**Lattice parameter a and density in a set of crystals of space group Pmmn that contain nitrogen**

This table collects calculated lattice parameter a and density for 9 crystals of space group Pmmn that contain nitrogen, obtained with PBE in Quantum ESPRESSO.

| crystal | a (Å) | density (g/cm³) |
|---|---|---|
| ZrHfN2 | 3.1726 | 10.357 |
| HfTiN2 | 3.1261 | 9.815 |
| ZrVN2 | 3.0083 | 6.836 |
| ScInN2 | 3.2744 | 6.373 |
| ZrTiN2 | 3.1312 | 6.353 |
| ScGaN2 | 3.1101 | 5.566 |
| YScN2 | 3.3222 | 5.116 |
| ScTiN2 | 3.0766 | 4.814 |
| ScAlN2 | 3.0252 | 4.129 |

YScN2 has the largest lattice parameter a in the table, 3.3222 Å, and ZrVN2 has the smallest, 3.0083 Å. In this table, the density and the lattice parameter a show no clear relation. Each step down the group in the series ScAlN2 3.0252 Å, ScGaN2 3.1101 Å, ScInN2 3.2744 Å leads to a higher lattice parameter a. With PBE, volumes usually come out slightly larger than measured, so the densities are slightly too low.